The change in volume per atom, substitution energy and distance to the site's neighbours of silicon-doped crystals that contain oxygen from calculations

In this section we compare 8 silicon-doped crystals that contain oxygen. With SevenNet-0 in SevenNet 0.13.0, we calculate their change in volume per atom, substitution energy and distance to the site's neighbours, which the table lists.

| crystal | crystal structure | defect | change in volume (%) | substitution energy (eV) | mean distance to neighbours (Å) |
|---|---|---|---|---|---|
| BPO4 | I-4 | Si-doped, cell of 30 atoms | 2.8 | 0.45 | 1.627 |
| KBe2BO3F2 | R32 | Si-doped, cell of 36 atoms | 2.9 | 1.85 | 1.628 |
| In2Ge2O7 | C2/m | Si-doped, cell of 33 atoms | -1.4 | -3.27 | 1.653 |
| ScZnAlO4 | R3m | Si-doped, cell of 28 atoms | 0.0 | 2.47 | 1.768 |
| Al2GaInO6 | R3 | Si-doped, cell of 40 atoms | -1.1 | -1.35 | 1.842 |
| LiNbO3 | R3c | Si-doped, cell of 40 atoms | -1.2 | 1.36 | 1.843 |
| Ga3InO6 | R3 | Si-doped, cell of 40 atoms | -1.0 | -1.21 | 1.867 |
| HfO2 | P2_1/c | Si-doped, cell of 24 atoms | -1.6 | 4.32 | 2.067 |

As a rule, the table shows a smaller change in volume per atom for crystals whose distance to the site's neighbours is larger. The trend breaks for Si-doped Ga3InO6 and Si-doped In2Ge2O7. Although the distance to the site's neighbours of Si-doped Ga3InO6 is larger (1.867 Å, compared with 1.653 Å for Si-doped In2Ge2O7), the change in volume per atom of Si-doped Ga3InO6 is larger (-1.0 %, compared with -1.4 %). The distance to the site's neighbours ranges from 1.627 Å for Si-doped BPO4 up to 2.067 Å for Si-doped HfO2.

These energies describe neutral defects, with atoms exchanged with the pure elements.